Work function and density of states near the Fermi level of films with (100) faces

Below are 14 films with (100) faces with their work function and density of states near the Fermi level, all computed at the LDA level using GPAW 26.7.0. Before these calculations, the crystal structures were relaxed with PBE.

| crystal | crystal structure | film | work function (eV) | DOS within 0.2 eV of the Fermi level (states/eV per atom) |
|---|---|---|---|---|
| TiTaSi4(100) | Amm2 | 5.3 Å | 4.81 | 0.664 |
| TaIrSi2(100) | Pmn2_1 | 8.3 Å | 4.95 | 0.574 |
| Al2SnSb3(100) | – | 9 Å, Al at the surface | 4.58 | 0.572 |
| AgAu5(100) | C2/m | 21.5 Å | 5.49 | 0.310 |
| ZrTiSi2(100) | Pmn2_1 | 3.7 Å | 4.25 | 0.772 |
| SrZnPdSi2(100) | I-4m2 | 8.5 Å | 4.04 | 0.421 |
| Al4CuIr(100) | I422 | 6.1 Å | 4.48 | 0.399 |
| Al2WMoSi2(100) | – | 8 Å, Al at the surface | 3.48 | 0.778 |
| AuPd(100) | P4/nmm | 5.7 Å | 5.61 | 1.190 |
| In2BiSb(100) | – | 10 Å, Sb at the surface | 4.28 | 0.346 |
| TiCu2Mo(100) | Pmn2_1 | 8.8 Å | 4.80 | 0.919 |
| HfPtGe2(100) | Pmn2_1 | 7.7 Å | 4.66 | 0.679 |
| CaPd2Ge2(100) | I4/mmm | 8.7 Å | 4.34 | 0.546 |
| NiIrGe2(100) | Pmn2_1 | 5.4 Å | 4.96 | 0.508 |

The largest work function in the table belongs to AuPd(100) (5.61 eV), the smallest to Al2WMoSi2(100) (3.48 eV). Comparing work function with density of states near the Fermi level across the table reveals no clear pattern.

The work function of ZrTiSi2(100) is 4.25 eV and that of In2BiSb(100) is 4.28 eV, nearly equal, but the densities of states near the Fermi level differ clearly, 0.772 states/eV per atom versus 0.346 states/eV per atom. Mean work function: 4.18 eV for the 3 crystals that contain aluminium, 4.74 eV for the others.